# Comparison of outward shift of the neighbours and defect formation energy across point defects in crystals that contain tungsten

This page collects the outward shift of the neighbours and defect formation energy of 13 point defects in crystals that contain tungsten, as calculated with MACE-MPA-0+D3(BJ) in MACE 0.3.16.

\begin{tabular}{lrrrr}
\hline
crystal & crystal structure & defect & mean outward shift of neighbours (Å) & defect formation energy (eV) \\
\hline
WMoTeSe3 & Imm2 & W vacancy (next to 2 Se and 4 Te), cell of 23 atoms & -0.101 & 1.716 \\
W2Mo2TeSe7 & P3m1 & W vacancy (site 2 of 2), cell of 35 atoms & -0.095 & 3.034 \\
WSi2 & P6\_222 & Si vacancy, cell of 26 atoms & -0.037 & 1.006 \\
W4Se5S3 & P3m1 & Se-on-W antisite (site 3 of 4), cell of 36 atoms & 0.118 & 4.218 \\
W3MoSe3S5 & P3m1 & Se-on-W antisite (site 2 of 3), cell of 36 atoms & 0.091 & 4.347 \\
WMoS4 & Pm & W-on-Mo antisite, cell of 36 atoms & 0.002 & 0.073 \\
WMoSe4 & P-3m1 & Se-on-Mo antisite, cell of 36 atoms & 0.103 & 4.118 \\
WS2 & P6\_3/mmc & W vacancy, +2.4\% biaxial strain in the (0001) plane, cell of 23 atoms & -0.044 & 4.654 \\
W4TeSe7 & P3m1 & W vacancy (site 2 of 4), cell of 35 atoms & -0.097 & 3.176 \\
WMoTeS3 & Imm2 & W-on-Mo antisite (site 2 of 2), cell of 24 atoms & -0.005 & 0.169 \\
W2Mo2Se7S & Cm & S-on-Se antisite (site 5 of 7), cell of 24 atoms & -0.040 & -0.397 \\
WMo3Te2Se6 & P3m1 & Te vacancy (site 2 of 2), cell of 35 atoms & 0.049 & 1.970 \\
W4SeS7 & P3m1 & S-on-Se antisite, cell of 48 atoms & -0.024 & -0.610 \\
\hline
\end{tabular}

Across these crystals, the defect formation energy and the outward shift of the neighbours do not appear to be related in any obvious way. The mean outward shift of the neighbours is -0.050 Å for the 5 crystals that contain tellurium and 0.021 Å for all the others.

These are neutral defects. Their energies assume that atoms are exchanged with the pure elements.